The following table holds density and mean nearest-neighbour distance of 8 crystals that contain titanium, as computed with PBEsol in VASP. Unlike the other columns, the mean atomic mass is read off the formula rather than computed.

```
crystal     structure  density (g/cm³)  mean atomic mass (u)  mean nearest-neighbour distance (Å)
Li7TiO6            R3            2.574                  13.7                                1.909
Ti2VCN2            C2            5.616                  31.1                                2.046
Sr2TiSnO6      P4/mcc            5.802                  43.8                                2.097
Ti3TaCN3        P-6m2            6.838                  47.3                                2.047
Ba3Ti2SnO9       Amm2            6.453                  51.4                                2.100
HfTiTa2O8        Cmm2            8.504                  59.7                                2.005
Ti4GaSn         P-3m1            6.318                  63.3                                2.664
Ti2Nb3Ge3    P6_3/mcm            7.729                  74.0                                2.615
```

We see a general tendency for a higher mean atomic mass to go with a larger mean nearest-neighbour distance. Not every pair follows the pattern. For HfTiTa2O8 and Sr2TiSnO6, the mean atomic masses are 59.7 u and 43.8 u, so HfTiTa2O8 has the higher mean atomic mass, yet the mean nearest-neighbour distances are 2.005 Å and 2.097 Å, and the mean nearest-neighbour distance of HfTiTa2O8 is the smaller one. The mean nearest-neighbour distance spans from 1.909 Å for Li7TiO6 to 2.664 Å for Ti4GaSn. These results do not settle whether all the crystals can be made. A few of them exist only on paper.